## Computed maximum atomic spin moment, change in volume per atom and substitution energy of copper-doped crystals

Calculated maximum atomic spin moment, change in volume per atom and substitution energy for 8 copper-doped crystals are given in the table. The calculations used PBEsol as implemented in GPAW 26.7.0.

<table>
<tr><th>crystal</th><th>crystal structure</th><th>defect</th><th>max. spin moment of an atom (μB)</th><th>change in volume (%)</th><th>substitution energy (eV)</th></tr>
<tr><td>SiS2</td><td>I-42d</td><td>Cu-doped, cell of 24 atoms</td><td>0.1</td><td>-1.3</td><td>3.9</td></tr>
<tr><td>Ca2Br3Cl</td><td>Pm</td><td>Cu-doped, cell of 24 atoms</td><td>0.5</td><td>-3.8</td><td>6.0</td></tr>
<tr><td>ZnGeO3</td><td>R-3</td><td>Cu-doped, cell of 40 atoms</td><td>0.6</td><td>-0.1</td><td>2.5</td></tr>
<tr><td>Zn2Co3O8</td><td>P6_3mc</td><td>Cu-doped, cell of 26 atoms</td><td>0.7</td><td>-0.5</td><td>2.1</td></tr>
<tr><td>PbF2</td><td>Immm</td><td>Cu-doped, +1.6% biaxial strain in the (110) plane, cell of 24 atoms</td><td>0.7</td><td>-2.1</td><td>3.5</td></tr>
<tr><td>Cd2HgF6</td><td>P-3m1</td><td>Cu-doped, cell of 36 atoms</td><td>0.7</td><td>-0.2</td><td>2.8</td></tr>
<tr><td>Fe2As</td><td>P4/nmm</td><td>Cu-doped, cell of 24 atoms</td><td>2.1</td><td>-0.7</td><td>0.7</td></tr>
<tr><td>MnGaCo2</td><td>Heusler</td><td>Cu-doped, cell of 32 atoms</td><td>2.6</td><td>0.2</td><td>0.9</td></tr>
</table>

The substitution energy and the maximum atomic spin moment broadly move in opposite directions. Crystals with a higher substitution energy mostly have a smaller maximum atomic spin moment. Compare Cu-doped PbF2 with Cu-doped ZnGeO3. The substitution energy is 3.5 eV for Cu-doped PbF2 and 2.5 eV for Cu-doped ZnGeO3, so it is higher for Cu-doped PbF2, yet the maximum atomic spin moment of Cu-doped PbF2, 0.7 μB, is larger than the 0.6 μB of Cu-doped ZnGeO3. The defects are neutral, and their energies refer to atoms exchanged with the pure elements.